We look at 13 indium interstitials. The table gives their maximum shift of a host atom and defect formation energy. The values were calculated in VASP with PBE.

```
crystal       crystal structure                             defect  max. shift of a host atom (Å)  defect formation energy (eV)
GaIn2Sb2As                 P3m1  In interstitial, cell of 25 atoms                          2.667                           1.2
Ga3In2As5                   R3m  In interstitial, cell of 31 atoms                          2.494                           2.2
InAlN2                      R3m  In interstitial, cell of 29 atoms                          1.560                           6.8
Al2InP3                    P3m1  In interstitial, cell of 25 atoms                          1.494                           4.3
InAg3                Cu3Au type  In interstitial, cell of 33 atoms                          0.558                           1.9
AlInTe2                    R-3m  In interstitial, cell of 29 atoms                          0.496                           1.1
Al3InO6                      R3  In interstitial, cell of 41 atoms                          0.480                           9.9
AlInAs2                     R3m  In interstitial, cell of 29 atoms                          0.369                           3.1
In2AsP                    P-4m2  In interstitial, cell of 33 atoms                          0.314                           2.7
In5SbP4                     R3m  In interstitial, cell of 31 atoms                          0.289                           2.2
Al2In3Sb2As3                R3m  In interstitial, cell of 31 atoms                          0.270                           2.0
In2SbAs                    P3m1  In interstitial, cell of 37 atoms                          0.210                           1.1
InAs                zinc blende  In interstitial, cell of 33 atoms                          0.130                           2.5
```

Sort the crystals by maximum shift of a host atom. The defect formation energy then rises and falls without a clear trend. The In interstitial in GaIn2Sb2As has the largest maximum shift of a host atom in the table, 2.667 Å. The smallest maximum shift of a host atom belongs to the In interstitial in InAs, with 0.130 Å. The defects are neutral. Their energies are for atoms exchanged with the pure elements.